### The volume per atom, Fermi velocity and density of crystals of the CsCl type that contain cadmium

Using PBE calculations run in VASP, the volume per atom, Fermi velocity and density were determined for 9 crystals of the CsCl type that contain cadmium. The results are shown below. Unlike the other columns, the mean atomic mass does not come from the calculations. It is fixed by the formula of each crystal.

```
crystal  volume per atom (Å³)  mean Fermi velocity (×10⁵ m/s)  density (g/cm³)  mean atomic mass (u)
CdAu                   19.532                            15.0            13.15                154.69
SmCd                   29.768                             0.9             7.33                131.38
BaCd                   38.471                             5.9             5.39                124.87
InCd                   25.915                            13.4             7.28                113.61
CdPd                   17.635                             7.7            10.30                109.41
CdCu                   16.465                            13.9             8.87                 87.98
MnCd                   17.958                             4.0             7.74                 83.67
ScCd                   22.271                             3.3             5.87                 78.68
MgCd                   21.630                            13.1             5.25                 68.36
```

The volume per atom and the density broadly move in opposite directions. Where the volume per atom is larger, the density is usually lower. A counterexample is provided by SmCd, whose volume per atom of 29.768 Å³ is larger than the 21.630 Å³ of MgCd, while its density of 7.33 g/cm³ is higher than that of MgCd, which is 5.25 g/cm³.

Why is SmCd denser than MgCd, when its volume per atom is larger? The explanation lies in the masses: the atoms of SmCd weigh 131.38 u on average, those of MgCd only 68.36 u, and since density is mean atomic mass over volume per atom, this difference decides the outcome. The same kind of departure appears for CdAu and CdCu. The volume per atom is larger for CdAu than for CdCu (19.532 Å³ and 16.465 Å³), and yet the density of CdAu is higher (13.15 g/cm³, compared with 8.87 g/cm³). CdAu is denser than CdCu even though its volume per atom is larger. The reason is that its atoms are heavier on average, 154.69 u against 87.98 u. Since density is the mean atomic mass divided by the volume per atom, the heavier atoms more than make up for the extra room. Of the crystals listed, BaCd has the largest volume per atom (38.471 Å³), while the smallest volume per atom belongs to CdCu (16.465 Å³).